The values in the table are not measured but calculated: density, minimum optical phonon frequency and shear modulus for 20 crystals that contain tungsten, obtained with MACE-MPA-0 in MACE 0.3.16.

| crystal | structure | density (g/cm³) | min. optical phonon at Γ (cm⁻¹) | shear modulus (GPa) |
|---|---|---|---|---|
| VWO5 | Pmn2_1 | 5.523 | 34.7 | 54.3 |
| WSi3O8 | Pmm2 | 5.984 | 100.3 | 144.1 |
| ReWO6 | P4/mmm | 6.907 | -42.3 | 115.7 |
| CrWP4 | Cm | 7.125 | 125.0 | 99.0 |
| NbWMoSi6 | Fmm2 | 7.252 | 137.8 | 172.7 |
| Ti2V2WC5 | R-3m | 7.582 | 88.1 | 185.9 |
| VWSi2Ge2 | P4mm | 8.604 | 102.4 | 123.4 |
| TiVWGe6 | P2 | 8.639 | 102.3 | 103.9 |
| TaWSi2Ge2 | C2/m | 10.505 | 117.1 | 133.7 |
| Ti2CoCu3W2 | I4mm | 10.611 | 15.6 | 28.6 |
| TaWGe4 | P4/mmm | 11.347 | 89.8 | 106.5 |
| NbWC | P3m1 | 12.163 | 101.0 | 65.8 |
| TiTaWN3 | Pm | 12.394 | 103.7 | 133.9 |
| NbW2Mo2 | C2/m | 13.296 | 135.2 | 119.5 |
| Ta2VWC2 | P3m1 | 13.335 | 62.3 | 125.4 |
| TaW2Mo3 | Cmm2 | 14.271 | 66.2 | 119.1 |
| Hf2W | Fmmm | 15.152 | 41.0 | 36.0 |
| Ta2NbW3 | Cmm2 | 16.236 | 47.4 | 85.5 |
| MnW3 | R-3m | 16.543 | 101.3 | 124.6 |
| CoW7 | Im-3m | 17.964 | 93.7 | 119.1 |

The highest density in the table is that of CoW7, at 17.964 g/cm³. At the other end stands VWO5, with 5.523 g/cm³. If we sort the crystals by shear modulus, the density goes up and down without a clear pattern. If we separate the 3 crystals that contain oxygen from the rest, the mean density is 6.138 g/cm³ for the first group and 11.942 g/cm³ for the second. With shear moduli of 123.4 GPa and 124.6 GPa, VWSi2Ge2 and MnW3 are close in shear modulus, but their densities (8.604 g/cm³ and 16.543 g/cm³) are not. Look at the phonon frequencies listed in the table. Any value printed with a minus sign is really an imaginary frequency, and its presence means the structure is not stable in the form given. Keep in mind that these calculations cannot show whether every crystal listed can actually be made, and some are known only on paper.